Net spin moment per atom and density of states near the Fermi level of films that contain titanium

I calculated the net spin moment per atom and density of states near the Fermi level of 7 films that contain titanium with LDA, using FLEUR MaX-R8.1, and collected the results in the table below. The structures used here had already been relaxed with PBEsol.

```
crystal,crystal structure,film,net moment per atom (μB),DOS within 0.2 eV of the Fermi level (states/eV per atom)
Ti2ZnAg(110),P4/mmm,6.0 Å,0.00,1.35
Zr3Ti(10-10),–,"11 Å, Ti at the surface",0.00,1.74
Ti7Te2S5(11-20),–,"11 Å, Te at the surface",0.06,0.81
HfTi6Al(0001),–,"9 Å, Al at the surface",0.06,1.63
Ti2Co3Pt3(111),–,"8 Å, Pt at the surface",0.26,1.17
TiFeRu2(110),–,"9 Å, Fe at the surface",0.84,0.88
TiMnCo2(110),–,"8 Å, Mn at the surface",1.07,0.76
```

The density of states near the Fermi level and the net spin moment per atom tend to run against each other: where the density of states near the Fermi level is higher, the net spin moment per atom is mostly smaller. Ti2Co3Pt3(111) has a higher density of states near the Fermi level than Ti7Te2S5(11-20) (1.17 states/eV per atom against 0.81 states/eV per atom), yet its net spin moment per atom is larger (0.26 μB against 0.06 μB).